Table of density of states near the Fermi level and mean nearest-neighbour distance for crystals with the half-Heusler structure

For 15 crystals with the half-Heusler structure, the density of states near the Fermi level and mean nearest-neighbour distance were calculated with PBEsol in CP2K 2026.2 and are given in the table. No calculation lies behind the mean atomic mass. The formula fixes it.

```
crystal  mean atomic mass (u)  DOS within 0.2 eV of the Fermi level (states/eV per atom)  mean nearest-neighbour distance (Å)
NiPtSi                     94                                                       0.61                                2.409
TiNiSb                     76                                                       1.21                                2.563
MgAuSn                    113                                                       0.33                                2.811
MgPdSb                     84                                                       0.41                                2.750
RuSiGe                     67                                                       0.77                                2.510
HfRuSi                    103                                                       1.25                                2.596
VMoSi                      58                                                       1.13                                2.503
MgPtSb                    114                                                       0.42                                2.744
MnCoSb                     79                                                       0.59                                2.506
PtMoSi                    106                                                       1.24                                2.551
TiFeSb                     75                                                       0.86                                2.570
CoMoSi                     61                                                       1.40                                2.386
InNiSn                     97                                                       0.39                                2.687
InAuSn                    144                                                       0.35                                2.879
CaAuSb                    120                                                       0.09                                2.921
```

Of all entries, CaAuSb has the largest mean nearest-neighbour distance, at 2.921 Å, and CoMoSi the smallest, at 2.386 Å. On the whole, sorting by mean nearest-neighbour distance also sorts by mean atomic mass, with some departures. The tendency fails for MgPdSb and PtMoSi. Although MgPdSb has the larger mean nearest-neighbour distance (2.750 Å against 2.551 Å), its mean atomic mass is lower (84 u against 106 u).